## Transverse speed of sound, Young's modulus and longitudinal speed of sound of crystals that contain vanadium

Calculated with PET-OMat-S in UPET: transverse speed of sound, Young's modulus and longitudinal speed of sound of 16 crystals that contain vanadium. Mean atomic mass is a property of the formula, not a result of these runs.

```
crystal,structure,transverse speed of sound (km/s),Young's modulus (GPa),longitudinal speed of sound (km/s),mean atomic mass (u)
Ti2VMoSi4,Pmm2,3.58,171.10,6.898,44.37
V5MoN6,P-6m2,5.91,579.57,9.921,36.23
TiVSi4,Amm2,4.43,209.20,7.717,35.19
VGaC2,P6_3mc,3.19,134.81,6.714,36.17
V4CN3,Pm-3m,5.08,400.24,9.188,32.23
HfV4N5,I4/m,4.29,364.88,7.541,45.23
NbVO4,Imm2,2.73,63.17,6.657,34.64
Hf2TiVO8,P-1,3.81,261.08,7.008,48.65
ZrHf2VO8,Cmmm,3.71,253.03,6.866,52.26
NbVBi2O8,I-4m2,2.32,90.37,5.056,57.48
NbVC2,Fd-3m,5.02,427.07,8.634,41.97
Ta3VB4,Pm,4.16,503.16,6.770,79.63
Ti6VC2N5,R3m,5.57,408.98,9.550,30.87
Hf2VCN2,Imm2,3.64,370.31,6.295,74.66
TiVN2,P4/mmm,5.23,395.25,9.259,31.71
VCo4Mo,C2/m,3.16,235.07,5.986,63.77
```

579.57 GPa for V5MoN6 is the highest Young's modulus listed. The lowest is 63.17 GPa, for NbVO4. As a rule, where the Young's modulus is higher, the transverse speed of sound is higher too. Hf2VCN2 and TiVSi4 go against this. Hf2VCN2 has the higher Young's modulus (370.31 GPa against 209.20 GPa), yet its transverse speed of sound is lower: 3.64 km/s against 4.43 km/s. Split the table into the 6 crystals that contain nitrogen and the rest. The mean Young's modulus is 419.87 GPa in the first group and 234.81 GPa in the second.